### Calculated minimum direct gap and electron affinity of films with (100) faces that contain oxygen

I calculated the minimum direct gap and electron affinity of 11 films with (100) faces that contain oxygen with PBEsol, using SIESTA 5.4.2, and collect the results in the table below. The structures used here had been relaxed with r2SCAN in advance.

```
crystal       crystal structure    film  minimum direct gap (eV)  electron affinity (eV)
YOF(100)                 P4/nmm   7.6 Å                     4.88                     0.7
CaSO4(100)                 Cmcm   3.5 Å                     5.46                     1.5
Mg5ZnO6(100)               C2/m   6.3 Å                     3.48                     1.6
Sc2O3(100)                 C2/m  16.9 Å                     3.72                     2.8
HfO2(100)                Pca2_1   7.8 Å                     4.05                     3.0
Lu4S5O(100)                  C2  19.6 Å                     2.36                     3.1
CO2(100)               P4_12_12   8.1 Å                     4.73                     3.6
Mg4ZnO5(100)               C2/m  17.2 Å                     0.28                     3.8
ZrSeO(100)               P4/nmm   9.1 Å                     1.09                     4.2
HfNbNO3(100)               P2_1   5.0 Å                     2.48                     4.5
GeO2(100)                rutile   8.9 Å                     2.10                     6.1
```

At 5.46 eV, the minimum direct gap of CaSO4(100) is the largest in the table. The smallest minimum direct gap, 0.28 eV, belongs to Mg4ZnO5(100). On the whole, the minimum direct gap falls as the electron affinity rises: where the electron affinity is larger, the minimum direct gap is mostly smaller. The trend breaks down for CO2(100) relative to Mg5ZnO6(100). Its electron affinity is larger, at 3.6 eV against 1.6 eV, but its minimum direct gap is larger, at 4.73 eV against 3.48 eV.